### Computed Young's modulus, lattice parameter a and transverse speed of sound of crystals with the rock-salt structure

Below are the Young's modulus, lattice parameter a and transverse speed of sound of 12 crystals with the rock-salt structure. These were computed, not measured. We used optB88-vdW as run in CP2K.

| crystal | Young's modulus (GPa) | a (Å) | transverse speed of sound (km/s) |
|---|---|---|---|
| TiC | 440 | 4.34 | 6.1 |
| VC | 514 | 4.17 | 6.0 |
| ZrN | 367 | 4.61 | 4.5 |
| CaS | 104 | 5.70 | 4.1 |
| NbN | 334 | 4.44 | 4.0 |
| HfC | 448 | 4.64 | 3.9 |
| GeS | 113 | 5.51 | 3.4 |
| ZnS | 120 | 5.12 | 3.1 |
| HfB | 231 | 4.83 | 2.9 |
| TaP | 214 | 5.07 | 2.8 |
| TaSi | 190 | 5.16 | 2.7 |
| LaS | 96 | 5.90 | 2.6 |

A higher Young's modulus generally went with a smaller lattice parameter a. This was a tendency, not a strict rule. The tendency failed for HfC and NbN. HfC had a higher Young's modulus (448 GPa against 334 GPa). But its lattice parameter a of 4.64 Å was larger than the 4.44 Å of NbN. The largest lattice parameter a belonged to LaS. It came to 5.90 Å. The smallest belonged to VC, at 4.17 Å. The 4 crystals that contain sulfur had a mean lattice parameter a of 5.56 Å. The others averaged 4.66 Å.